## Computed values for crystals that contain selenium: maximum zone-centre phonon frequency without LO shift and transverse speed of sound

The table covers 13 crystals that contain selenium. Its columns give the maximum zone-centre phonon frequency without LO shift and transverse speed of sound, as calculated with PBE in VASP.

| crystal | structure | max. phonon at Γ, no LO shift (cm⁻¹) | transverse speed of sound (km/s) |
|---|---|---|---|
| CsSe2O6 | Fd-3m | 507.52 | 4.0 |
| SrSe | rock salt | 127.55 | 2.5 |
| Zn4BeSe5 | I-4m2 | 488.89 | 2.5 |
| Mg3Se2S | I-4m2 | 343.96 | 2.5 |
| Pb3SeS2 | I4/mmm | 177.13 | 1.9 |
| Zn3HgSe4 | P3m1 | 220.03 | 1.9 |
| MgPb3Se4 | R-3m | 219.62 | 1.9 |
| Pb4Se3S | Pm-3m | 87.70 | 1.9 |
| Cd3HgSeS3 | P3m1 | 274.51 | 1.7 |
| CdSe | zinc blende | 156.39 | 1.7 |
| Li4PbSe2I2 | P4/mmm | 405.61 | 1.6 |
| Sb4Te3Se3 | C2/m | 183.49 | 1.4 |
| Hg4TeSeS2 | P3m1 | 245.84 | 1.3 |

The lowest maximum zone-centre phonon frequency without LO shift is found for Pb4Se3S, with 87.70 cm⁻¹. The highest is found for CsSe2O6, with 507.52 cm⁻¹. In this table, the maximum zone-centre phonon frequency without LO shift and the transverse speed of sound show no clear relation.